### Crystals that contain oxygen: maximum atomic spin moments

Calculations with r2SCAN in VASP gave the maximum atomic spin moments shown here. The set covers 14 crystals that contain oxygen. Relaxation of the structures preceded these runs and used PBE+U. The mean atomic mass was not computed in these runs. It is set by the composition.

```
crystal                max. spin moment of an atom (μB)  mean atomic mass (u)
NaV6O15 (Cm)                                        0.5                 25.85
V2Mn2O5F7 (C2)                                      3.4                 26.55
Ni4SiO7 (P6_3)                                      1.6                 31.24
LiLaCr2O6 (Pmc2_1)                                  2.2                 34.58
MnNi7O8 (Fm-3m)                                     4.4                 37.11
Sr4VFe8O17 (C2)                                     4.1                 37.34
Y2MnCoO6 (P2_1/c)                                   3.0                 38.77
KSrCoO3 (Cmce)                                      2.8                 38.94
ZrCo2O4 (P4_1)                                      2.6                 39.01
VCdCuO4 (Cmcm)                                      0.0                 41.56
CoSb2O6 (P4_2/mnm)                                  2.7                 44.27
Rb2CrSn3O9 (P6_3/mmc)                               2.1                 48.20
CrNiAg2O4 (C2/c)                                    2.8                 48.80
Mn2Au2OF6 (Fd-3m)                                   4.2                 57.62
```

The maximum atomic spin moment spans from 0.0 μB for VCdCuO4 to 4.4 μB for MnNi7O8. In this set, the mean atomic mass does not follow the maximum atomic spin moment.